# Volume per atom and density calculated for crystals of space group R-3m

Calculations with SevenNet-0, run in SevenNet, gave the volume per atom and density of 19 crystals of space group R-3m, which are listed in the table. The mean atomic mass was derived from the formula of each crystal rather than calculated.

| crystal | mean atomic mass (u) | volume per atom (Å³) | density (g/cm³) |
|---|---|---|---|
| Mg3Zn2O5 | 28.37 | 9.87 | 4.774 |
| TiNbO4 | 34.13 | 9.97 | 5.682 |
| Al4AsP3 | 34.47 | 16.70 | 3.429 |
| CoNiSi4 | 38.33 | 13.11 | 4.856 |
| Zr3Hf2O10 | 52.71 | 11.18 | 7.829 |
| VCo2Ni | 56.88 | 10.95 | 8.626 |
| TlCuF4 | 57.32 | 13.60 | 6.999 |
| NiCu | 61.12 | 11.19 | 9.072 |
| Zr4HfC2O3 | 61.54 | 12.66 | 8.069 |
| NaLuS2 | 65.52 | 21.98 | 4.950 |
| NiRuGe4 | 75.05 | 16.65 | 7.484 |
| Fe2Co3Pd3 | 75.97 | 13.05 | 9.667 |
| CoAg | 83.40 | 14.57 | 9.502 |
| TaCo3 | 89.44 | 12.05 | 12.326 |
| PbSnS2 | 97.51 | 26.07 | 6.210 |
| CdPb3S4 | 107.78 | 25.37 | 7.054 |
| Pd3Bi2S2 | 114.48 | 21.50 | 8.841 |
| Fe2Pt3 | 139.39 | 13.61 | 17.011 |
| AuPt | 196.03 | 16.83 | 19.342 |

PbSnS2 gave the largest volume per atom of all the crystals listed (26.07 Å³), and Mg3Zn2O5 gave the smallest volume per atom (9.87 Å³). Across the table, the mean atomic mass was generally higher for crystals whose volume per atom was larger. Al4AsP3 did not follow this tendency. Its volume per atom was larger than that of TaCo3 (16.70 Å³ against 12.05 Å³), yet its mean atomic mass was lower, at 34.47 u against 89.44 u. Splitting the table gave a mean volume per atom of 23.73 Å³ for the 4 crystals that contain sulfur and of 13.07 Å³ for the rest.